**Calculated mean nearest-neighbour distance, density and formation energy of crystals that contain titanium**

For 11 crystals that contain titanium, the mean nearest-neighbour distance, density and formation energy were calculated with PET-OMAD-S, using UPET, and are summarised in the table. The column of mean atomic mass is derived from the chemical formula alone.

```
crystal             mean nearest-neighbour distance (Å)  density (g/cm³)  formation energy (eV/atom)  mean atomic mass (u)
TiW3N4 (P-6m2)                                   2.1345            13.76                      −0.761                 81.93
TiAl2 (Cmmm)                                     2.7046             3.62                      −0.435                 33.94
TiW6 (Fmmm)                                      2.7246            17.39                      −0.012                164.42
TiNbAl2W2C2 (P3m1)                               2.2766             9.08                      −0.415                 73.30
Ti2TaRu3 (Cmmm)                                  2.6608            10.98                      −0.615                 96.65
ZrTiSi2Ge2 (F222)                                2.6372             5.94                      −0.580                 56.75
Ti6TaNbSi8 (Cmmm)                                2.5818             5.60                      −0.554                 49.11
TiNbN2 (R-3m)                                    2.1279             7.07                      −1.581                 42.20
Zr2HfTiN4 (Imma)                                 2.2206             8.65                      −1.927                 58.10
TiPtMo6 (Pm-3)                                   2.5327            11.05                      −0.102                102.33
Hf2TiN3 (P2/m)                                   2.1871            11.52                      −1.925                 74.48
```

A higher formation energy mostly goes with a larger mean nearest-neighbour distance. The tendency does not hold for TiNbAl2W2C2 compared with Ti2TaRu3. With formation energy values of −0.415 eV/atom and −0.615 eV/atom, their mean nearest-neighbour distances are 2.2766 Å and 2.6608 Å, so the mean nearest-neighbour distance of TiNbAl2W2C2 is smaller.